What follows is a set of 9 crystals of space group Imm2, with the density, density of states near the Fermi level and volume per atom of each worked out by calculation with PBE in VASP.

| crystal | density (g/cm³) | DOS within 0.2 eV of the Fermi level (states/eV per atom) | volume per atom (Å³) |
|---|---|---|---|
| GeSn3C2 | 5.808 | 0.3 | 21.6 |
| Sr2RuS2O2 | 4.765 | 0.5 | 18.5 |
| Al2GaAsN2 | 4.450 | 0.1 | 14.1 |
| TiAl2Ru2W | 9.034 | 1.2 | 14.9 |
| BeCo2O3 | 4.973 | 0.8 | 9.7 |
| TiSnAs2Te2 | 6.532 | 0.6 | 24.2 |
| HfTaWC3 | 14.176 | 0.3 | 11.3 |
| In2Ag2Au3Sn2 | 9.907 | 0.4 | 23.7 |
| HfTi4C2N3 | 7.014 | 0.3 | 10.3 |

In this table, the volume per atom does not rise or fall in any consistent way with the density of states near the Fermi level. For volume per atom, TiSnAs2Te2 sits at the upper end of the table with 24.2 Å³ and BeCo2O3 at the lower end with 9.7 Å³. If the table is split in two, the 3 crystals that contain tin average 23.2 Å³ in volume per atom, while the remaining ones average 13.1 Å³.